# Calculated work function and density of states near the Fermi level of films with (111) faces

Each row holds one of 6 films with (111) faces. The columns give the work function and density of states near the Fermi level, calculated with PBEsol in PySCF 2.15.1. Before these calculations, all structures were relaxed with PBE.

```
crystal,crystal structure,film,work function (eV),DOS within 0.2 eV of the Fermi level (states/eV per atom)
Pd(111),fcc,9.1 Å,5.29,2.343
PdPt3(111),Cu3Au type,6.9 Å,5.76,2.213
Ru(111),fcc,19.8 Å,5.25,1.222
Au3Pt2(111),–,"12 Å, Pt at the surface",6.00,0.607
PtSn2(111),fluorite,7.6 Å,4.22,0.517
Au(111),–,"12 Å, Au at the surface",5.33,0.307
```

The largest value of the density of states near the Fermi level is 2.343 states/eV per atom, for Pd(111). The smallest is 0.307 states/eV per atom, for Au(111). No clear link between the work function and the density of states near the Fermi level appears in these data. The work function is almost equal for Pd(111) (5.29 eV) and Au(111) (5.33 eV). The density of states near the Fermi level is 2.343 states/eV per atom for Pd(111) and 0.307 states/eV per atom for Au(111).